Mean nearest-neighbour distance and minimum direct gap for a set of films with (100) faces

For 10 films with (100) faces, the mean nearest-neighbour distance and minimum direct gap were computed with PBE, using the unnamed code. The results are given in the table.

```
crystal          crystal structure    film  mean nearest-neighbour distance (Å)  minimum direct gap (eV)
TaVO5(100)                  Pmn2_1   3.8 Å                               1.7600                     2.23
SrZrTiPbO6(100)                I-4  11.4 Å                               2.0619                     2.59
SnPb4S5(100)                I4/mmm   4.2 Å                               2.7138                     1.70
LaClO(100)                  P4/nmm   8.3 Å                               2.5492                     4.39
Ca4P2O(100)                 I4/mmm   4.5 Å                               2.5474                     1.11
MgCd3HgTe5(100)               Imm2   9.4 Å                               2.8031                     1.21
CsAuBr3(100)                I4/mmm   4.0 Å                               2.7183                     0.43
Ag2S(100)                     Cmcm   4.6 Å                               2.3814                     2.29
SrTiO3(100)                 I4/mcm   5.6 Å                               1.9729                     3.10
SiO2(100)                   rutile   6.4 Å                               1.7377                     4.60
```

Of all the crystals listed, MgCd3HgTe5(100) has the largest mean nearest-neighbour distance, at 2.8031 Å. The smallest value belongs to SiO2(100), at 1.7377 Å. The mean nearest-neighbour distance and the minimum direct gap tend to move in opposite directions here: a larger mean nearest-neighbour distance usually comes with a smaller minimum direct gap. The trend does not hold for LaClO(100) and TaVO5(100). The mean nearest-neighbour distance is 2.5492 Å for LaClO(100) and 1.7600 Å for TaVO5(100), while the minimum direct gap is 4.39 eV and 2.23 eV respectively, so the minimum direct gap of LaClO(100) is larger. LaClO(100) and Ca4P2O(100) have nearly the same mean nearest-neighbour distance (2.5492 Å and 2.5474 Å) but clearly different minimum direct gaps: 4.39 eV and 1.11 eV.